Summary of Fermi velocity and maximum atomic spin moment for crystals of space group P4/mmm

For 6 crystals of space group P4/mmm, the Fermi velocity and maximum atomic spin moment were calculated with LDA, using Quantum ESPRESSO, and are summarised in the table. The crystal structures had been relaxed beforehand with r2SCAN.

```
crystal	mean Fermi velocity (×10⁵ m/s)	max. spin moment of an atom (μB)
MnIn2	3.392	2.812
TiAlAg2	4.303	0.000
MnAl2	3.191	1.262
MnGa2	3.683	1.474
TiAlCu2	3.863	0.000
ZrVN2	3.943	0.575
```

The Fermi velocity and the maximum atomic spin moment tend to move in opposite directions, a higher Fermi velocity usually being accompanied by a smaller maximum atomic spin moment. An exception is seen for MnIn2 and MnAl2: MnIn2 has the higher Fermi velocity of the two (3.392 ×10⁵ m/s against 3.191 ×10⁵ m/s), yet its maximum atomic spin moment is larger (2.812 μB against 1.262 μB).